Crystals of space group Cmmm: volume per atom, density, minimum optical phonon frequency and maximum zone-centre phonon frequency without LO shift

Each row is one of 14 crystals of space group Cmmm, and the columns give its volume per atom, density, minimum optical phonon frequency and maximum zone-centre phonon frequency without LO shift as calculated with PET-OMAD-S using UPET.

| crystal | volume per atom (Å³) | density (g/cm³) | min. optical phonon at Γ (cm⁻¹) | max. phonon at Γ, no LO shift (cm⁻¹) |
|---|---|---|---|---|
| TaW3Si8 | 13.6 | 9.728 | 114.1 | 405.04 |
| Li4BrCl3 | 17.2 | 2.585 | 89.0 | 410.45 |
| YGa2Pd | 19.0 | 7.307 | 54.8 | 260.95 |
| W3N8 | 12.0 | 8.319 | -238.7 | 887.35 |
| Al3Pd5 | 14.1 | 9.001 | 57.6 | 355.89 |
| Ta5Mo | 17.2 | 16.087 | 77.5 | 207.28 |
| CrWO6 | 13.7 | 5.013 | -597.7 | 992.96 |
| Al3Rh2Ir | 13.2 | 10.054 | 120.4 | 349.21 |
| SnSiO4 | 9.9 | 5.875 | 136.3 | 822.25 |
| VGaS4 | 18.4 | 3.745 | -85.1 | 393.37 |
| ZrTiN | 13.8 | 6.132 | 136.3 | 586.78 |
| TaMo3 | 15.8 | 12.284 | 96.4 | 248.23 |
| TiW | 15.6 | 12.316 | 131.7 | 234.56 |
| BaHfInSi2 | 23.4 | 6.914 | 27.2 | 426.79 |

The density ranges from 2.585 g/cm³ for Li4BrCl3 up to 16.087 g/cm³ for Ta5Mo. As a rule, the higher the maximum zone-centre phonon frequency without LO shift, the lower the density, though not without exceptions.

One pair that goes against it is W3N8 (maximum zone-centre phonon frequency without LO shift 887.35 cm⁻¹, density 8.319 g/cm³) and VGaS4 (maximum zone-centre phonon frequency without LO shift 393.37 cm⁻¹, density 3.745 g/cm³). W3N8 has the higher maximum zone-centre phonon frequency without LO shift, yet its density is higher. Take one more pair, TaW3Si8 and YGa2Pd. The maximum zone-centre phonon frequency without LO shift is 405.04 cm⁻¹ for TaW3Si8 and 260.95 cm⁻¹ for YGa2Pd, so TaW3Si8 has the higher maximum zone-centre phonon frequency without LO shift. Still, the density of TaW3Si8 (9.728 g/cm³) is higher than that of YGa2Pd (7.307 g/cm³). Take the 3 crystals that contain tantalum. Their mean density is 12.700 g/cm³, against 7.024 g/cm³ for the others. Read any negative frequency in the table as an imaginary frequency. It tells you the structure is not stable in this form.